### Computed density, maximum atomic spin moment and mean nearest-neighbour distance across crystals that contain fluorine

This section collects density, maximum atomic spin moment and mean nearest-neighbour distance for 8 crystals that contain fluorine. The values are results of PBE+U calculations carried out with VASP. The mean atomic mass listed in the table is not a calculated result. It follows directly from the chemical formula.

```
crystal         structure  density (g/cm³)  max. spin moment of an atom (μB)  mean nearest-neighbour distance (Å)  mean atomic mass (u)
MnF2               rutile              3.8                               4.7                                2.135                    31
CsMnF3   cubic perovskite              4.8                               4.7                                2.381                    49
FeF3            ReO3 type              3.2                               4.5                                1.944                    28
MgFeF4               Cmmm              3.6                               3.8                                2.018                    26
CoF2               rutile              4.5                               2.8                                2.042                    32
NiF2               rutile              4.7                               1.9                                2.015                    32
RbNiF3   cubic perovskite              4.8                               1.9                                2.229                    40
KNiF3    cubic perovskite              3.9                               1.8                                2.194                    31
```

The density and the mean nearest-neighbour distance tend to rise together: a higher density usually comes with a larger mean nearest-neighbour distance. Not every pair follows the rule. For NiF2 the density is 4.7 g/cm³ and for MnF2 it is 3.8 g/cm³, yet the mean nearest-neighbour distance of NiF2 (2.015 Å) is smaller than that of MnF2 (2.135 Å). The largest mean nearest-neighbour distance in the table belongs to CsMnF3, at 2.381 Å, and the smallest to FeF3, at 1.944 Å.